# Change in volume per atom and distance to the site's neighbours in point defects in crystals that contain titanium

Listed are 17 point defects in crystals that contain titanium with their change in volume per atom and distance to the site's neighbours, as calculated with PBE in VASP.

| crystal | crystal structure | defect | change in volume (%) | mean distance to neighbours (Å) |
|---|---|---|---|---|
| TiWBi2O8 | C2 | 6.25% N | 3.54 | 1.98 |
| MgTiN2 | Pnma | 25% V | -1.47 | 1.99 |
| ZrTiO4 | I-4m2 | 20% Pd | 0.69 | 2.04 |
| Mg2TiO4 | Imma | Ag-doped, cell of 28 atoms | 2.71 | 2.16 |
| Ti2C | Fd-3m | 12.5% B | 1.01 | 2.16 |
| Ti2SnC | P6_3/mmc | 6.25% Ta | 0.30 | 2.16 |
| NaTiO2 | R-3m | Co-doped, cell of 28 atoms | 0.58 | 2.20 |
| Ti4CN3 | R-3m | 8.33% O | 0.28 | 2.21 |
| TiCrAlC | P6_3mc | Zr-doped, cell of 32 atoms | 1.83 | 2.22 |
| Zr2HfTiN4 | P4/mmm | 25% W | -2.39 | 2.22 |
| Ti2CN | P4/mmm | 10% O | 0.23 | 2.23 |
| ZrTiN2 | R-3m | 25% Hf | 2.49 | 2.23 |
| HfTiCN | P4/mmm | Nb-doped, cell of 32 atoms | 0.51 | 2.26 |
| Hf2Ti3CN4 | R3m | 25% B | 3.88 | 2.36 |
| TiPtSi | Pnma | 25% As | 1.83 | 2.65 |
| Ti3IrSi4 | Pm | 12.5% Ga | 1.05 | 2.65 |
| TiZn | CsCl type | Mo-doped, cell of 32 atoms | -0.45 | 2.75 |

Hf2Ti3CN4 with 25% B has the largest change in volume per atom in the table, at 3.88 %, and Zr2HfTiN4 with 25% W the smallest, at -2.39 %. Change in volume per atom and distance to the site's neighbours are not clearly related in these crystals.